### Density and volume per atom: results for elemental crystals

Calculations with r2SCAN in GPAW gave density and volume per atom for 12 elemental crystals, as tabulated below.

```
crystal	structure	density (g/cm³)	volume per atom (Å³)
Cu	bcc	9.09	11.6
Al	P6_3/mmc	2.80	16.0
Si	P4_32_12	2.53	18.4
Ge	P-62m	6.46	18.7
Ge	P4_32_12	5.75	21.0
Ga	R-3m	5.29	21.9
Al	R-3m	1.91	23.4
Ge	C2/m	5.05	23.9
S	P3_221	1.98	26.9
Pb	I4_1/amd	10.78	31.9
Te	P3_221	5.93	35.7
Sr	fcc	2.58	56.4
```

Across these crystals, density and volume per atom vary without a clear connection. The relation used here is density = 1.6605 × (mean atomic mass in u) / (volume per atom in Å³), with the result in g/cm³. Of all entries, Sr shows the largest volume per atom and Cu the smallest: 56.4 Å³ against 11.6 Å³.